**Table of change in volume per atom, gap between filled and empty levels and substitution energy: point defects in crystals that contain nitrogen**

The following table holds 6 point defects in crystals that contain nitrogen together with their change in volume per atom, gap between filled and empty levels and substitution energy, all calculated by me with rev-vdW-DF2 in VASP.

| crystal | crystal structure | defect | change in volume (%) | gap between filled and empty levels (eV) | substitution energy (eV) |
|---|---|---|---|---|---|
| AlB3N4 | Pm | Hg-doped, cell of 32 atoms | 5.27 | 0.224 | 6.49 |
| AlBN2 | Cm | C-doped, cell of 36 atoms | 1.07 | 0.200 | 3.95 |
| BN | P-6m2 | Be-doped, cell of 36 atoms | 0.80 | 0.000 | 3.18 |
| ReNCl4 | I4 | Mo-doped, cell of 24 atoms | -0.61 | 0.000 | -0.02 |
| BSbN2 | P-3m1 | O-doped, cell of 32 atoms | -1.30 | 0.000 | -3.00 |
| H6C6Br3N | P2_1/m | S-doped, cell of 32 atoms | -1.44 | 0.407 | 1.29 |

The substitution energy ranges from -3.00 eV for O-doped BSbN2 up to 6.49 eV for Hg-doped AlB3N4. In most cases, the crystal with the larger change in volume per atom also has the higher substitution energy. The tendency does not hold for Mo-doped ReNCl4 and S-doped H6C6Br3N: although the change in volume per atom of Mo-doped ReNCl4 (-0.61 %) is larger than that of S-doped H6C6Br3N (-1.44 %), the substitution energy of Mo-doped ReNCl4 (-0.02 eV) is lower than that of S-doped H6C6Br3N (1.29 eV). For these neutral defects, the energies assume that atoms are exchanged with the pure elements.